**Elastic constant C13 and Debye temperature computed for crystals of three elements**

The table below lists the elastic constant C13 and Debye temperature of 13 crystals of three elements, calculated with PBEsol in CP2K.

```
crystal	structure	C13 (GPa)	elastic Debye temperature (K)
TiMo2N3	P-6m2	206.22	799.51
CaSnO3	R-3	69.49	468.02
NiRuSi4	P4/mmm	151.49	411.97
GaAlAs2	R3m	32.28	351.71
AlGa4As5	I-4	47.91	338.85
Zn2PbN2	P-3m1	89.23	333.83
In2Ni3Au	P6/mmm	68.90	281.89
SrAlSn	P-6m2	14.39	256.09
Ge4Te3Se	R3m	27.55	244.85
In2AsN	P-4m2	67.72	242.96
KPO3	R3m	5.06	230.49
LaTlSe2	R-3m	28.90	189.44
Tl3IBr2	P-6m2	17.72	91.27
```

A higher Debye temperature mostly goes with a higher elastic constant C13 in this table. An exception: GaAlAs2 has a higher Debye temperature than In2Ni3Au (351.71 K and 281.89 K), but the elastic constant C13 of GaAlAs2, 32.28 GPa, is lower than that of In2Ni3Au, 68.90 GPa. The highest Debye temperature in the table belongs to TiMo2N3, with 799.51 K. The lowest belongs to Tl3IBr2, with 91.27 K.